## Crystals with the cubic perovskite structure: band gap and mean nearest-neighbour distance

We calculate the band gap and mean nearest-neighbour distance of 14 crystals with the cubic perovskite structure with r2SCAN+rVV10, using VASP 6.6.1, and collect the results in the table below.

| crystal | band gap (eV) | mean nearest-neighbour distance (Å) |
|---|---|---|
| LaAuO3 | 0.0 | 2.230 |
| CsCaCl3 | 6.1 | 2.908 |
| RbCdF3 | 3.9 | 2.386 |
| KWO3 | 0.0 | 2.122 |
| NaCdF3 | 3.2 | 2.358 |
| KCdF3 | 3.7 | 2.371 |
| CsCaF3 | 8.0 | 2.435 |
| CsCdF3 | 4.1 | 2.416 |
| SrCrO3 | 0.0 | 2.064 |
| RbCdCl3 | 2.5 | 2.806 |
| BaTaO3 | 0.0 | 2.212 |
| TiSnO3 | 1.3 | 2.115 |
| BaNbO3 | 0.0 | 2.234 |
| CsCdCl3 | 2.5 | 2.828 |

For mean nearest-neighbour distance, the values run between 2.064 Å for SrCrO3 and 2.908 Å for CsCaCl3. Crystals with a larger mean nearest-neighbour distance mostly have a larger band gap as well. The tendency does not hold for CsCdCl3 and RbCdF3. With 2.828 Å against 2.386 Å, CsCdCl3 has the larger mean nearest-neighbour distance, yet its band gap (2.5 eV) is smaller than that of RbCdF3 (3.9 eV). Each step down the group in NaCdF3 2.358 Å, KCdF3 2.371 Å, RbCdF3 2.386 Å, CsCdF3 2.416 Å brings a rise in the mean nearest-neighbour distance. With 2.435 Å and 2.416 Å, CsCaF3 and CsCdF3 hardly differ in mean nearest-neighbour distance. Their band gaps, 8.0 eV and 4.1 eV, differ clearly.